Calculated minimum optical phonon frequency and elastic constant C11 of crystals that contain platinum

This table holds 15 crystals that contain platinum. Each row gives the minimum optical phonon frequency and elastic constant C11, calculated with PET-OMat-S in UPET 0.3.1.

```
crystal,min. optical phonon at Γ (cm⁻¹),C11 (GPa)
CoPtW6 (Pm-3),76,506
Fe4CoPt5 (P4/mmm),55,445
CoNi2PtSi2 (P3m1),112,322
Pd2Pt7 (P-31m),63,298
Cu5Pt2 (R-3m),37,289
CoNi6Pt (Fm-3m),108,279
Ti2Pt2SiGe (R3m),81,254
Fe2Pd5Pt (P4/mmm),96,209
Ni3Pt3Pb2 (P-4m2),53,203
Ni3Pt3Sb2 (P-4m2),40,201
CoPt2IrSi8 (R3m),31,200
Fe3Pd3Pt2 (P-4m2),80,189
Sc3Al3Ga2Pt (P-62m),111,176
Ga2Pt (antifluorite),149,114
LuCd2Pt (P4/mmm),32,110
```

The minimum optical phonon frequency neither rises nor falls in any clear way with the elastic constant C11 here. The minimum optical phonon frequency ranges from 31 cm⁻¹ for CoPt2IrSi8 to 149 cm⁻¹ for Ga2Pt.